With PBE in FLEUR MaX-R8.1, the net spin moments per atom were calculated for 6 crystals of the CdI2 type. The table collects the results. Before these calculations, the crystal structures had been relaxed with rev-vdW-DF2. The mean atomic mass is not a result of the calculations. It follows directly from the chemical formula.

```
crystal  mean atomic mass (u)  net moment per atom (μB)
CoBr2                   72.91                      1.00
FeI2                   103.21                      1.33
FeBr2                   71.88                      1.33
FeCl2                   42.25                      1.33
MnBr2                   71.58                      1.67
FeTe2                  103.68                      0.38
```

As a tendency, net spin moment per atom drops as mean atomic mass grows. Entries with a higher mean atomic mass generally show a smaller net spin moment per atom. Against this tendency, FeI2 has a higher mean atomic mass than CoBr2 (103.21 u against 72.91 u) but a larger net spin moment per atom (1.33 μB against 1.00 μB).